# Results for crystals that contain oxygen: band gap, volume per atom and formation energy

The table gives band gap, volume per atom and formation energy for 15 crystals that contain oxygen, calculated with r2SCAN in VASP 6.6.1. Mean atomic mass is taken from the formula rather than calculated.

| crystal | structure | mean atomic mass (u) | band gap (eV) | volume per atom (Å³) | formation energy (eV/atom) |
|---|---|---|---|---|---|
| GeFe2O4 | spinel | 35.47 | 0.00 | 10.53 | −1.586 |
| BaSiO3 | cubic perovskite | 42.68 | 2.22 | 10.90 | −2.766 |
| Cu2PdPtO4 | P2/m | 61.57 | 0.00 | 11.08 | −0.584 |
| HfVO4 | Cmmm | 48.90 | 0.29 | 11.12 | −3.213 |
| TaBiO4 | P-4m2 | 75.65 | 1.44 | 12.42 | −2.160 |
| CrTeO6 | P4/mmm | 34.45 | 0.00 | 12.49 | −0.954 |
| CaLa2TiO6 | R-3 | 46.18 | 3.72 | 13.65 | −3.610 |
| MgZnSn2O4 | Cmmm | 48.89 | 0.00 | 13.71 | −1.283 |
| Ba2FePbO6 | Fm-3m | 63.37 | 0.00 | 13.90 | −2.066 |
| Si2Sb3AsO14 | P3 | 36.02 | 2.56 | 14.16 | −1.686 |
| BaSrZr2O6 | Pmm2 | 50.34 | 3.79 | 14.59 | −3.625 |
| BaTiO3 | P6_3/mmc | 46.64 | 2.10 | 14.69 | −3.284 |
| CdCuSnO3 | Pmm2 | 57.11 | 0.00 | 17.70 | −0.959 |
| LaGe2BiO6 | R-3m | 58.91 | 1.06 | 18.55 | −1.668 |
| RbCuO | I4/mmm | 55.00 | 1.51 | 21.88 | −1.082 |

Crystals with a larger band gap mostly have a lower formation energy. One exception: RbCuO has a larger band gap than Ba2FePbO6, 1.51 eV against 0.00 eV, but a higher formation energy, −1.082 eV/atom against −2.066 eV/atom.